The table that follows reports the maximum atomic spin moment and gap between filled and empty levels of 7 point defects in crystals that contain potassium, each calculated with HSE06@PBE in GPAW 26.7.0. The calculations start from structures that had already been relaxed with PBEsol.

| crystal | crystal structure | defect | max. spin moment of an atom (μB) | gap between filled and empty levels (eV) |
|---|---|---|---|---|
| K2PdCl4 | P4/mmm | Sb-doped, cell of 28 atoms | 0.30 | 1.533 |
| K2Se | I4/mmm | P-doped, +1.5% biaxial strain in the (001) plane, cell of 24 atoms | 0.26 | 1.258 |
| K3BiO3 | P2_13 | Pb-doped, cell of 28 atoms | 0.13 | 1.401 |
| RbKMg2F6 | P4/mmm | F vacancy (site 1 of 3), cell of 29 atoms | 0.04 | 1.416 |
| KMgH3 | cubic perovskite | H vacancy, cell of 39 atoms | 0.03 | 1.060 |
| K9Te3H2F | P-3m1 | Cl-doped, cell of 30 atoms | 0.02 | 0.987 |
| KCl | Immm | Cl vacancy, −1% biaxial strain in the (110) plane, cell of 31 atoms | 0.01 | 0.666 |

The gap between filled and empty levels ranges from 0.666 eV for the Cl vacancy in KCl up to 1.533 eV for Sb-doped K2PdCl4. Crystals with a larger gap between filled and empty levels tend to have a larger maximum atomic spin moment as well. The trend does not hold for the F vacancy in RbKMg2F6 and P-doped K2Se. Although the gap between filled and empty levels of the F vacancy in RbKMg2F6, 1.416 eV, is larger than that of P-doped K2Se, 1.258 eV, its maximum atomic spin moment is smaller, at 0.04 μB against 0.26 μB.